# Results for crystals of space group Cmmm that contain oxygen: band gap and formation energy

For 14 crystals of space group Cmmm that contain oxygen, the table gives the band gap and formation energy as calculated with r2SCAN in GPAW. Mean atomic masses are given by the formula of each crystal and are not calculated results.

```json
[
  {"crystal": "NbRuO4", "mean atomic mass (u)": 43.00, "band gap (eV)": 0.0, "formation energy (eV/atom)": -2.04},
  {"crystal": "WMoS2O2", "mean atomic mass (u)": 62.65, "band gap (eV)": 0.0, "formation energy (eV/atom)": -1.16},
  {"crystal": "TiNbO4", "mean atomic mass (u)": 34.13, "band gap (eV)": 0.0, "formation energy (eV/atom)": -3.04},
  {"crystal": "TaNb3O8", "mean atomic mass (u)": 48.97, "band gap (eV)": 0.0, "formation energy (eV/atom)": -2.79},
  {"crystal": "Hf3NbO8", "mean atomic mass (u)": 63.03, "band gap (eV)": 0.0, "formation energy (eV/atom)": -3.41},
  {"crystal": "W2MoO9", "mean atomic mass (u)": 50.64, "band gap (eV)": 0.5, "formation energy (eV/atom)": -2.17},
  {"crystal": "Hf3TiO8", "mean atomic mass (u)": 59.28, "band gap (eV)": 2.1, "formation energy (eV/atom)": -3.53},
  {"crystal": "Ba4SnPbO8", "mean atomic mass (u)": 71.66, "band gap (eV)": 2.3, "formation energy (eV/atom)": -2.40},
  {"crystal": "Sr3HfTi2O9", "mean atomic mass (u)": 45.41, "band gap (eV)": 2.6, "formation energy (eV/atom)": -3.48},
  {"crystal": "Ta2O5", "mean atomic mass (u)": 63.13, "band gap (eV)": 2.7, "formation energy (eV/atom)": -3.07},
  {"crystal": "ZrHf2TiO8", "mean atomic mass (u)": 52.01, "band gap (eV)": 3.0, "formation energy (eV/atom)": -3.61},
  {"crystal": "ZrHf2SiO8", "mean atomic mass (u)": 50.36, "band gap (eV)": 3.2, "formation energy (eV/atom)": -3.40},
  {"crystal": "Sr3Zr2HfO9", "mean atomic mass (u)": 51.19, "band gap (eV)": 4.0, "formation energy (eV/atom)": -3.58},
  {"crystal": "BaSrHf2O6", "mean atomic mass (u)": 67.79, "band gap (eV)": 4.2, "formation energy (eV/atom)": -3.62}
]
```

Crystals with a larger band gap tend to have a lower formation energy, though not without exception. The tendency does not hold for Ba4SnPbO8 and Hf3NbO8. Although Ba4SnPbO8 has a larger band gap (2.3 eV, compared with 0.0 eV), its formation energy is higher: −2.40 eV/atom against −3.41 eV/atom. Taking the 4 crystals that contain niobium as a group, their mean band gap is 0.0 eV, against 2.5 eV for all others.

The calculations say nothing about whether each of these crystals can be made. Some of them have so far existed only on paper.